### Calculated formation energies of crystals that contain niobium

For 13 crystals that contain niobium, the formation energies were calculated with PBEsol, using VASP. The values are given in the table below. The values of the mean atomic mass follow directly from the chemical formula and are not calculated results.

```
crystal       structure  formation energy (eV/atom)  mean atomic mass (u)
TaNbO5             Pmmm                      −2.824                  50.6
Ti3Nb3Si2C4        P3m1                      −0.790                  43.9
NbMo               Cmm2                      −0.069                  94.4
LuScTaNbO8           P2                      −3.248                  51.8
TaNbSb2              Pc                      −0.109                 129.3
NbAs2O6            Pbca                      −1.675                  37.6
HfNb5C3N3            Cm                      −1.043                  60.1
TaNb3O8            C222                      −2.673                  49.0
Sc2TaNbO8            P1                      −3.232                  41.0
TiNbCo8Mo2         P3m1                      −0.133                  67.0
TaNbAl12Mo2        Pmmm                      −0.321                  49.3
HfTi2Nb3C3N3         Cm                      −1.257                  52.6
NbAs2PI2           Imm2                      −0.148                  87.9
```

Crystals with a higher formation energy mostly have a higher mean atomic mass as well. An exception is found in Ti3Nb3Si2C4 and LuScTaNbO8: Ti3Nb3Si2C4 has the higher formation energy of the two (−0.790 eV/atom against −3.248 eV/atom), yet its mean atomic mass is lower than that of LuScTaNbO8 (43.9 u against 51.8 u). Another deviation is observed for TaNbAl12Mo2 relative to HfTi2Nb3C3N3. The formation energy of TaNbAl12Mo2 is higher (−0.321 eV/atom versus −1.257 eV/atom), whereas the mean atomic mass of TaNbAl12Mo2, at 49.3 u, is lower than that of HfTi2Nb3C3N3, at 52.6 u. In this set, the formation energy is highest for NbMo and lowest for LuScTaNbO8, with values of −0.069 eV/atom and −3.248 eV/atom. Averaged over the 5 crystals that contain oxygen, the formation energy is −2.730 eV/atom, and averaged over the others, −0.484 eV/atom.